Point defects in crystals that contain sulfur: maximum gap near the Fermi level and maximum shift of a host atom

Below are 16 point defects in crystals that contain sulfur with their maximum gap near the Fermi level and maximum shift of a host atom. I computed every value in VASP at the r2SCAN+D3(BJ) level.

```
crystal	crystal structure	defect	max. gap near the Fermi level (eV)	max. shift of a host atom (Å)
Ga2SeS	P-6m2	Ga interstitial, cell of 33 atoms	1.3	0.21
WMoSe2S2	Cm	S vacancy (site 3 of 4), cell of 23 atoms	0.6	0.07
Hg2SO4	P2/c	Hg vacancy, cell of 27 atoms	2.0	0.59
TiSnSeS3	P3m1	O interstitial, cell of 37 atoms	0.3	0.68
Sn2SeS3	P3m1	Se vacancy, cell of 23 atoms	0.4	0.62
Bi2Sb2Te3S3	R3m	Te-on-S antisite (site 3 of 3), cell of 30 atoms	0.5	0.13
ZrHf3Se3S5	Pm	Se vacancy (site 3 of 3), cell of 35 atoms	1.2	0.37
WSeS	P-6m2	Se vacancy (site 2 of 2), cell of 35 atoms	0.4	0.10
SiS2	Ibam	Si vacancy, cell of 35 atoms	2.6	0.93
ZrSeS	P3m1	F interstitial, cell of 28 atoms	1.1	0.89
Sn4SeS7	Cm	Sn vacancy (site 3 of 4), cell of 23 atoms	1.2	1.14
HfSeS	P3m1	Se vacancy, cell of 26 atoms	1.4	0.30
Mo2TeSeS2	P3m1	Te-on-S antisite (site 2 of 2), cell of 24 atoms	0.5	0.08
Mo4Te2Se3S3	Pm	Te-on-Se antisite (site 3 of 3), cell of 24 atoms	0.7	0.06
ZrHf2Se2S4	C2/m	Hf interstitial, cell of 28 atoms	0.6	0.12
Mo4Te3SeS4	Cm	Te-on-Mo antisite (next to 4 S and 2 Te), cell of 24 atoms	0.2	0.39
```

The maximum gap near the Fermi level and the maximum shift of a host atom appear unrelated in this set of crystals. For the 13 crystals that contain selenium, the maximum gap near the Fermi level averages 0.8 eV, against 1.7 eV for the remaining ones.